Computed mean nearest-neighbour distance and c-axis product of resistivity and mean free path of selected crystals that contain iridium

The table below lists the mean nearest-neighbour distance and c-axis product of resistivity and mean free path of 18 crystals that contain iridium. All values were calculated with PBEsol in VASP.

| crystal | structure | mean nearest-neighbour distance (Å) | c-axis product of resistivity and mean free path (×10⁻¹⁶ Ω m²) |
|---|---|---|---|
| Co3Ir | R-3m | 2.4696 | 6.1 |
| CoIr | P3m1 | 2.4952 | 8.1 |
| Al2CoIr | P4/mmm | 2.4983 | 26.8 |
| NiIr | P3m1 | 2.5057 | 8.8 |
| LuIr2Si2 | I4/mmm | 2.5071 | 11.3 |
| CoIr | P-6m2 | 2.5092 | 8.0 |
| TiAlNiIr | P4mm | 2.5502 | 8.3 |
| LaIr2Si2 | I4/mmm | 2.5640 | 11.0 |
| Ga4CuIr | I422 | 2.5721 | 13.4 |
| Cu3Ir | I4/mmm | 2.5737 | 21.0 |
| Ir2SiGe | P4/mmm | 2.5755 | 7.0 |
| Cu2AgIr | P3m1 | 2.5764 | 12.0 |
| NiIrRu | I4mm | 2.5846 | 6.6 |
| Cu2AgIr | P4/mmm | 2.5887 | 7.8 |
| IrRu5 | P-6m2 | 2.6263 | 5.0 |
| SrIrAs | P6_3/mmc | 2.7042 | 51.5 |
| AuIr | WC type | 2.7603 | 5.0 |
| InPt2Ir | P4/mmm | 2.7764 | 9.4 |

The mean nearest-neighbour distance hardly distinguishes CoIr (P3m1) (2.4952 Å) from Al2CoIr (2.4983 Å), but the c-axis product of resistivity and mean free path does: 8.1 ×10⁻¹⁶ Ω m² against 26.8 ×10⁻¹⁶ Ω m². Knowing the mean nearest-neighbour distance of a crystal in this set tells one little about its c-axis product of resistivity and mean free path.